Calculated lattice parameter c, minimum optical phonon frequency and maximum zone-centre phonon frequency without LO shift of crystals of space group R32

This table holds calculated lattice parameter c, minimum optical phonon frequency and maximum zone-centre phonon frequency without LO shift for 8 crystals of space group R32. The method is SevenNet-l3i5+D3(BJ), the program SevenNet 0.13.0.

| crystal | c (Å) | min. optical phonon at Γ (cm⁻¹) | max. phonon at Γ, no LO shift (cm⁻¹) |
|---|---|---|---|
| YAlO3 | 13.7632 | 130 | 704.20 |
| YInO3 | 15.0035 | 129 | 576.31 |
| YGaO3 | 14.3046 | 126 | 623.41 |
| NdLu2YO6 | 14.1816 | −167 | 663.31 |
| YSc2AlO6 | 14.0657 | −213 | 696.99 |
| YSc2TiO6 | 13.7437 | −220 | 634.18 |
| BaAl2SnO6 | 13.4445 | −223 | 770.86 |
| BaHfAl2O6 | 13.0992 | −245 | 739.65 |

The lattice parameter c mostly falls as the maximum zone-centre phonon frequency without LO shift rises: a higher maximum zone-centre phonon frequency without LO shift tends to mean a smaller lattice parameter c. YSc2AlO6 and YSc2TiO6 run against this: YSc2AlO6 has the higher maximum zone-centre phonon frequency without LO shift (696.99 cm⁻¹ against 634.18 cm⁻¹), yet its lattice parameter c is larger (14.0657 Å against 13.7437 Å). Where the table shows a negative frequency, read it as an imaginary frequency: the structure is not stable in this form.